# Crystals of space group Im-3m, calculated densities

The 7 crystals of space group Im-3m in the table come with their densities. These are PBEsol results from VASP 6.6.1. The mean atomic mass is not a calculated result. It follows from the formula.

| crystal | mean atomic mass (u) | density (g/cm³) |
|---|---|---|
| Si4B | 24.6 | 3.0 |
| Mo3Sb7 | 114.0 | 8.7 |
| Si | 28.1 | 1.9 |
| CF4 | 17.6 | 3.3 |
| C | 12.0 | 2.8 |
| MnGa4 | 66.8 | 6.6 |
| BaSr3Ti4O12 | 39.2 | 5.4 |

The highest density in the table belongs to Mo3Sb7, at 8.7 g/cm³. The lowest belongs to Si, at 1.9 g/cm³. Crystals with a higher mean atomic mass mostly have a higher density as well.

An example against the trend: Si has a mean atomic mass of 28.1 u, CF4 one of 17.6 u. The density of Si is 1.9 g/cm³, which is lower than 3.3 g/cm³ for CF4. The atoms of Si are heavier than those of CF4. Even so, Si is less dense. Each atom of Si takes up 24.96 Å³, while each atom of CF4 takes up 8.74 Å³. The larger volume per atom fully accounts for the lower density.